For 13 crystals of three elements, the density, band gap and volume per atom were calculated with HSE06 using VASP 6.6.1, and the results are collected in the table below. Mean atomic masses are included for reference. They are fixed by the composition and do not come from the calculations.

| crystal | structure | density (g/cm³) | mean atomic mass (u) | band gap (eV) | volume per atom (Å³) |
|---|---|---|---|---|---|
| Al7InAs8 | F-43m | 3.98 | 56 | 2.10 | 23.5 |
| GaAl3As4 | Pmm2 | 4.09 | 56 | 2.09 | 22.9 |
| GaAl3As4 | Amm2 | 4.09 | 56 | 1.96 | 22.9 |
| Al2InAs3 | Imm2 | 4.44 | 66 | 1.89 | 24.6 |
| GaIn3P4 | P-4m2 | 4.59 | 67 | 1.53 | 24.3 |
| MgHgSe2 | P-4m2 | 5.71 | 96 | 1.48 | 27.8 |
| CdHgS2 | P-4m2 | 6.09 | 94 | 1.21 | 25.7 |
| LiTlSe2 | P-4m2 | 5.66 | 92 | 1.19 | 27.1 |
| Cs2SnI6 | Fm-3m | 4.58 | 127 | 0.97 | 46.1 |
| Ga3BAs4 | Amm2 | 5.29 | 65 | 0.92 | 20.4 |
| Ga3SbAs2 | Imm2 | 5.39 | 80 | 0.91 | 24.7 |
| Ga2BAs3 | P3m1 | 5.26 | 63 | 0.78 | 19.7 |
| Mg3BiSb | Cm | 5.03 | 81 | 0.60 | 26.7 |

There is a general tendency for the mean atomic mass to be higher where the density is higher, although the pattern is not strict. One departure from the trend involves Ga3SbAs2 and Cs2SnI6. The density is 5.39 g/cm³ for Ga3SbAs2 and 4.58 g/cm³ for Cs2SnI6, whereas the mean atomic mass is 80 u and 127 u respectively, so the mean atomic mass of Ga3SbAs2 is lower despite its higher density.

Despite its heavier atoms, Cs2SnI6 is less dense than Ga3SbAs2, since its volume per atom of 46.1 Å³ exceeds the 24.7 Å³ of Ga3SbAs2 by enough to outweigh the difference in mass. The highest density in the table belongs to CdHgS2 (6.09 g/cm³). The lowest density belongs to Al7InAs8 (3.98 g/cm³).